For 10 crystals that contain yttrium, the band gaps were calculated with PBEsol, using CP2K 2026.2. The results are collected in the table that follows. Before these calculations, the structures were relaxed with a different method, r2SCAN. No calculation was needed for the mean atomic mass, which is fixed by the composition of each crystal.

| crystal | structure | mean atomic mass (u) | band gap (eV) |
|---|---|---|---|
| Y2O3 | Ia-3 | 45.2 | 4.04 |
| LuYTa2O8 | P2 | 62.8 | 4.03 |
| YTaO4 | P-4m2 | 55.6 | 2.36 |
| La2YScO6 | P-3m1 | 50.8 | 1.69 |
| Y3Au3Sb4 | I-43d | 134.5 | 0.63 |
| Y4Pt4Ge3Sn | P-43m | 122.7 | 0.00 |
| YScN2 | C2/m | 40.5 | 0.00 |
| Y3ScCu4 | Im-3m | 70.7 | 0.00 |
| YPtGe | half-Heusler | 118.9 | 0.00 |
| YSc2N3 | Cmcm | 36.8 | 0.00 |

Those 4 crystals that contain oxygen average 3.03 eV in band gap, while the remaining ones average 0.10 eV. In this table, the mean atomic mass and the band gap show no clear relation to each other.

Band gaps calculated with PBEsol are usually smaller than those measured.